## Crystals of space group P4/mmm: minimum direct gap and mean nearest-neighbour distance

For 14 crystals of space group P4/mmm, the minimum direct gap and mean nearest-neighbour distance were calculated with LAK using VASP, and the results are collected in the following table.

```
crystal,minimum direct gap (eV),mean nearest-neighbour distance (Å)
CsRbSn2Br6,1.045,3.17
Cs2PdCl4,1.978,2.70
SrSn2PbO6,3.356,2.22
TaAlPb2O6,2.161,2.10
BaSrHf2O6,4.482,2.25
Rb2PdCl4,1.853,2.64
InAlN2,3.022,2.21
Na2CaIN,0.567,2.62
ScAlN2,1.438,2.17
ScGaN2,0.811,2.21
Sr2NbAlO6,1.443,2.10
NaLaSn2O6,3.321,2.19
La2ScAlO6,3.502,2.09
Na2ClF,6.188,2.57
```

In this set, CsRbSn2Br6 stands at the top in mean nearest-neighbour distance, with 3.17 Å, and La2ScAlO6 at the bottom, with 2.09 Å. For the crystals listed, the minimum direct gap and the mean nearest-neighbour distance appear to vary independently of each other.